Computed ionisation energy and band gap of films with (010) faces that contain oxygen

We consider 9 films with (010) faces that contain oxygen. Their ionisation energy and band gap were computed in SIESTA 5.4.2 at the AM05 level and are listed below. The geometries were not relaxed with the same method. They had been relaxed with PBEsol in advance.

```
crystal         crystal structure    film  ionisation energy (eV)  band gap (eV)
Ba2TaBiO6(010)               C2/m   9.0 Å                   4.075            1.0
MgSnO2(010)                P2_1/m   5.3 Å                   4.187            1.5
SiGeAs2O(010)                  Cc  12.7 Å                   5.093            0.9
Ge2PNO(010)                    Cc   9.3 Å                   5.524            1.3
ZrO2(010)                    Pnma   5.1 Å                   5.570            3.6
TaNbO5(010)                    Cm   5.8 Å                   5.922            2.3
VTlO3(010)                   Pbcm  16.4 Å                   6.688            2.7
YTaO4(010)                   P2/c  16.3 Å                   7.375            4.0
TaAlO4(010)                  Pbcn   5.6 Å                   7.393            4.4
```

On the whole, the band gap is larger where the ionisation energy is higher. This is a tendency, not a law. SiGeAs2O(010) is an exception. Its ionisation energy is higher than that of Ba2TaBiO6(010) (5.093 eV against 4.075 eV). Yet its band gap, 0.9 eV, is smaller than that of Ba2TaBiO6(010), 1.0 eV. The band gap spans a range from 0.9 eV for SiGeAs2O(010) to 4.4 eV for TaAlO4(010). The crystals Ge2PNO(010) and ZrO2(010) have almost equal ionisation energy (5.524 eV and 5.570 eV). Yet their band gap is clearly different (1.3 eV and 3.6 eV).